**Computed maximum atomic spin moments for crystals of space group Pnma**

This table contains maximum atomic spin moments of 9 crystals of space group Pnma, computed at the PBE level with VASP 6.6.1. No calculation is involved in the mean atomic mass, which is fixed by the formula.

```json
[
  {"crystal": "MnZn3RuSn2", "mean atomic mass (u)": 84.22, "max. spin moment of an atom (μB)": 2.83},
  {"crystal": "Mn2FeSn2", "mean atomic mass (u)": 80.63, "max. spin moment of an atom (μB)": 2.76},
  {"crystal": "Ca4ScFe", "mean atomic mass (u)": 43.52, "max. spin moment of an atom (μB)": 1.11},
  {"crystal": "Fe3Si3P", "mean atomic mass (u)": 40.39, "max. spin moment of an atom (μB)": 0.82},
  {"crystal": "VCoP", "mean atomic mass (u)": 46.95, "max. spin moment of an atom (μB)": 0.19},
  {"crystal": "TiCoP", "mean atomic mass (u)": 45.92, "max. spin moment of an atom (μB)": 0.00},
  {"crystal": "TiVGe", "mean atomic mass (u)": 57.15, "max. spin moment of an atom (μB)": 0.00},
  {"crystal": "NbCoP", "mean atomic mass (u)": 60.94, "max. spin moment of an atom (μB)": 0.00},
  {"crystal": "TaCoP", "mean atomic mass (u)": 90.29, "max. spin moment of an atom (μB)": 0.00}
]
```

The mean atomic mass and the maximum atomic spin moment do not appear to be related in any clear way here. Averaged over the 5 crystals that contain phosphorus, the maximum atomic spin moment is 0.20 μB. The remaining crystals average 1.68 μB.